### Crystals that contain antimony: effective electron mass, density and effective hole mass

The rows hold 13 crystals that contain antimony. Their effective electron mass, density and effective hole mass are calculated values, obtained with r2SCAN+D3(BJ) in VASP. The mean atomic mass was not computed. It is read off the chemical formula.

| crystal | electron mass (mₑ) | mean atomic mass (u) | density (g/cm³) | hole mass (mₑ) |
|---|---|---|---|---|
| Sb4Se3S3 (Pm) | 0.4 | 82 | 5.229 | 0.9 |
| AuSbP2Se6 (C2) | 0.7 | 85 | 5.562 | 0.8 |
| In2Sb2SeS (Pm) | 0.5 | 97 | 5.071 | 0.8 |
| LiSbSe2 (R-3m) | 0.2 | 72 | 5.295 | 0.7 |
| Sb8Te5SeS6 (Pm) | 0.3 | 94 | 5.401 | 0.6 |
| InSbS (C2/m) | 0.2 | 90 | 5.038 | 0.6 |
| ScSbTe2Se (P2_1/m) | 0.7 | 100 | 5.517 | 0.5 |
| Bi5SbTe2S7 (Cm) | 0.2 | 110 | 6.537 | 0.5 |
| Al3SbAs2 (P3m1) | 0.2 | 59 | 3.959 | 0.3 |
| Sb4Te4SeS (Cm) | 0.1 | 111 | 6.109 | 0.3 |
| BiSb3Te6 (Pm) | 0.1 | 134 | 6.604 | 0.2 |
| Bi2Sb2Te5Se (C2/m) | 0.1 | 138 | 6.931 | 0.1 |
| BiSbTe3 (C2/m) | 0.1 | 143 | 6.990 | 0.1 |

- Crystals with a larger effective hole mass tend to have a larger effective electron mass.
- Compare LiSbSe2 with ScSbTe2Se. The effective hole mass is 0.7 mₑ for LiSbSe2 and 0.5 mₑ for ScSbTe2Se. The effective electron mass is 0.2 mₑ and 0.7 mₑ. So LiSbSe2 has the larger effective hole mass and yet the smaller effective electron mass.
- The crystals that contain bismuth, 4 of them, have a mean effective hole mass of 0.2 mₑ. For those that do not, it is 0.6 mₑ.